Calculated formation energy, longitudinal speed of sound and transverse speed of sound are given for 10 crystals that contain oxygen. The calculations used PBE and were run in GPAW 26.7.0.

```
crystal	structure	formation energy (eV/atom)	longitudinal speed of sound (km/s)	transverse speed of sound (km/s)
TiSnO4	Cmmm	-2.3034	7.7	4.217
WO3	ReO3 type	-2.1258	7.6	4.300
SnSiO3	cubic perovskite	-1.6603	7.6	4.322
ZrGeO4	I-4m2	-2.4343	7.0	3.353
AlInCu2O4	C2/m	-1.5102	6.1	3.049
HfO2	I4_1/amd	-3.4651	5.5	2.457
LaTiBiO6	P312	-2.3138	5.4	2.696
BaIrO3	cubic perovskite	-1.4571	5.1	2.534
GeO2	P4_12_12	-1.5625	3.8	2.536
Ge2SnO6	C2	-1.4972	3.5	1.970
```

There is a tendency for the transverse speed of sound to be higher in crystals whose longitudinal speed of sound is higher, with some exceptions. The tendency does not hold for HfO2 compared with GeO2. With a higher longitudinal speed of sound (5.5 km/s, against 3.8 km/s for GeO2), HfO2 has a lower transverse speed of sound, 2.457 km/s against 2.536 km/s. The 3 crystals that contain germanium have a mean transverse speed of sound of 2.620 km/s. For the others the mean is 3.368 km/s. Of the crystals listed, SnSiO3 has the highest transverse speed of sound, at 4.322 km/s, and Ge2SnO6 the lowest, at 1.970 km/s.